Calculated shear modulus and volume per atom of 17 crystals that contain phosphorus. Method PBE, program SIESTA. Mean atomic mass follows from the formula, not from the calculations.

```
crystal,mean atomic mass (u),shear modulus (GPa),volume per atom (Å³)
BP (wurtzite),20.89,157.25,12.0
ScP (rock salt),37.97,63.76,18.8
GaAlP2 (P3m1),39.66,46.88,21.1
Al2AsP (P-4m2),39.96,43.67,22.4
Ga2PN (P-4m2),46.11,63.75,16.2
GaP (R-3m),50.35,46.96,21.4
CaMn2AsP (P3m1),51.17,36.18,19.7
Li2AsPSe4 (P1),54.46,14.80,22.6
LaZnPO (P4/nmm),62.82,37.80,18.4
In2PN (P-4m2),68.66,34.74,21.3
RuOsP4 (P2_1/c),69.20,147.41,15.0
InP (wurtzite),72.90,31.01,26.8
AlInSbP (Pmm2),73.63,29.40,28.2
NaHgP (P4/nmm),84.85,14.62,22.5
In4As3P (I-42m),89.38,26.38,29.2
W3P2C (R32),104.25,140.21,13.4
Ir2P (antifluorite),138.47,85.71,14.6
```

BP tops the table in shear modulus with 157.25 GPa, and NaHgP comes last with 14.62 GPa. Shear modulus tends to fall as volume per atom rises in this table. GaP and CaMn2AsP go against this. GaP has the larger volume per atom (21.4 Å³ against 19.7 Å³) but a higher shear modulus (46.96 GPa against 36.18 GPa). AlInSbP and NaHgP are a further exception: AlInSbP has the larger volume per atom (28.2 Å³ against 22.5 Å³), yet its shear modulus is higher (29.40 GPa against 14.62 GPa).